# Estimated Vickers hardness, Debye temperature and formation energy across crystals that contain arsenic

We report estimated Vickers hardness, Debye temperature and formation energy of 9 crystals that contain arsenic, all computed with PET-OMat-S using UPET 0.3.1.

| crystal | estimated Vickers hardness (GPa) | elastic Debye temperature (K) | formation energy (eV/atom) |
|---|---|---|---|
| Al4AsP2N (Pm) | 6.99 | 500.18 | −0.563 |
| Ga2InAsP2 (Imm2) | 5.70 | 330.36 | −0.318 |
| Ga4SbAsP2 (Cm) | 5.90 | 330.84 | −0.291 |
| Al4Ga2Sb3As3 (Pm) | 4.83 | 300.44 | −0.251 |
| Ga3In4As7 (R3m) | 4.23 | 255.73 | −0.250 |
| Al6Sb4AsP (Pm) | 4.67 | 312.74 | −0.242 |
| AlIn2As2N (Imm2) | 2.02 | 191.27 | −0.163 |
| Ga3In2Sb4As (Cm) | 3.66 | 224.08 | −0.149 |
| Al2InB3SbAs5 (Cm) | 7.12 | 380.93 | 0.091 |

Among these crystals, Al2InB3SbAs5 shows the highest estimated Vickers hardness and AlIn2As2N the lowest, with 7.12 GPa and 2.02 GPa. A higher Debye temperature tends to go with a higher estimated Vickers hardness. An exception is Al4AsP2N: its Debye temperature is higher than that of Al2InB3SbAs5 (500.18 K against 380.93 K), yet its estimated Vickers hardness is lower (6.99 GPa against 7.12 GPa). Crystals that contain phosphorus (4 in total) average 5.82 GPa in estimated Vickers hardness, the others 4.37 GPa.